Using PBE in VASP 6.6.1, we calculated the volume per atom, net spin moment per atom and formation energy of 12 crystals that contain cobalt, which the table below summarizes.

| crystal | structure | volume per atom (Å³) | net moment per atom (μB) | formation energy (eV/atom) |
|---|---|---|---|---|
| Hf2Co21C6 | Fm-3m | 9.80 | 0.620 | −0.040 |
| CdCo22B6 | Fm-3m | 9.97 | 0.935 | −0.097 |
| FeCo2Ni2Ru | Pc | 11.57 | 1.121 | 0.093 |
| Mn2Fe4CoPt | P4/mmm | 12.33 | 2.193 | 0.043 |
| FeCoPd2 | I-4m2 | 13.57 | 1.350 | 0.012 |
| CoOsSi4 | Cmce | 13.78 | 0.000 | −0.355 |
| LaYCo10 | Pmmm | 14.16 | 1.178 | −0.064 |
| Nb8ZnCo3 | C222 | 16.06 | 0.000 | −0.088 |
| La6Zn4Co12Pd | Im-3m | 17.29 | 0.447 | −0.078 |
| Y4Co6OsSn6 | Im-3m | 18.59 | 0.000 | −0.321 |
| LaCoP | P2_13 | 18.84 | 0.000 | −1.010 |
| Zr4CoSi | P4/mcc | 18.98 | 0.000 | −0.484 |

A larger volume per atom is, in most cases, accompanied by a lower formation energy. Compared with CdCo22B6, FeCoPd2 has a larger volume per atom (13.57 Å³ against 9.97 Å³) but a higher formation energy (0.012 eV/atom against −0.097 eV/atom), contrary to the trend.

Separating the 3 crystals that contain lanthanum from the rest gives a mean volume per atom of 16.76 Å³ for this group and 13.85 Å³ for the remainder. Y4Co6OsSn6 and LaCoP have nearly the same volume per atom (18.59 Å³ and 18.84 Å³) but clearly different values of the formation energy (−0.321 eV/atom and −1.010 eV/atom). Zr4CoSi has the largest volume per atom in the table, and Hf2Co21C6 has the smallest volume per atom.